Calculation of elastic constant C44 and Young's modulus for crystals of space group P-6 that contain nitrogen

In the table, calculated values of the elastic constant C44 and Young's modulus are given for 10 crystals of space group P-6 that contain nitrogen. The calculations were performed with UPET 0.3.1 at the PET-OMat-S level.

```
crystal	C44 (GPa)	Young's modulus (GPa)
VMo2N3	88.33	247
Zr2HfW3N6	155.24	370
Ta2MoN3	159.51	374
TaAlN2	0.60	109
ZrWN2	154.22	366
Ti3Cr2MoN6	115.37	308
ZrHf2W3N6	157.39	372
HfWN2	162.57	383
Ta2WN3	175.18	406
HfMoN2	146.49	346
```

Of all entries, Ta2WN3 has the highest Young's modulus and TaAlN2 the lowest, with 406 GPa and 109 GPa respectively. The elastic constant C44 and the Young's modulus place the crystals in the same order throughout. Averaged over the 5 crystals that contain tungsten, the Young's modulus is 379 GPa. For the remaining crystals, the average is 277 GPa.